# Calculated electron affinity and band gap for sheets that contain iodine

Using GPAW and HSE06@PBE, the electron affinity and band gap were calculated for 12 sheets that contain iodine, as listed in the table below. Each crystal structure had first been relaxed with r2SCAN+D3(BJ), and these calculations build on that.

| crystal | form | electron affinity (eV) | band gap (eV) |
|---|---|---|---|
| Mg3ICl5 | single layer | 1.766 | 6.1 |
| LaIO | 2 layers | 1.875 | 5.3 |
| LaI3 | 2 layers | 2.384 | 4.9 |
| MgI2 | 4 layers | 2.403 | 4.6 |
| PbI2 | 2 layers | 3.650 | 3.1 |
| BiI3 | 2 layers | 3.714 | 3.2 |
| Cd2I3Cl | single layer | 3.755 | 3.1 |
| BiSbI6 | 2 layers | 3.764 | 2.8 |
| MgZnI4 | 2 layers | 3.899 | 2.9 |
| HgI2 | 5 layers | 4.388 | 2.2 |
| BiIO | 3 layers | 4.527 | 2.3 |
| SnPbI6 | 2 layers | 5.151 | 1.5 |

In general, where the electron affinity is larger, the band gap is smaller, with some exceptions. BiI3 does not fit this tendency. Its electron affinity is larger than that of PbI2 (3.714 eV against 3.650 eV), yet its band gap is larger (3.2 eV against 3.1 eV). Averaged over the 3 crystals that contain magnesium, the electron affinity is 2.689 eV. For the rest it is 3.690 eV. The largest electron affinity belongs to SnPbI6, and the smallest to Mg3ICl5.